This table holds calculated volume per atom and formation energy for 10 crystals that contain niobium. The method was PBE, and the program VASP 6.6.1.

```
crystal,volume per atom (Å³),formation energy (eV/atom)
Li2Nb2PbO7 (I4/mmm),12.2,-2.36
Sr2MgNb2PbO9 (P-3m1),13.2,-2.68
Nb2V3C5 (I4/mmm),10.0,-0.48
Nb2W2C3 (I4/mmm),12.1,-0.18
NbMn2Ni (R-3m),13.1,0.04
NbMnAlCo (F-43m),13.1,-0.36
TiTaNbC3 (P-3m1),10.9,-0.75
NbGaO4 (Pmc2_1),12.7,-2.25
KNbO3 (P4mm),13.4,-2.56
NbV3 (Fm-3m),14.7,0.05
```

The volume per atom ranges from 10.0 Å³ for Nb2V3C5 to 14.7 Å³ for NbV3. In this table the formation energy and the volume per atom show no clear relation.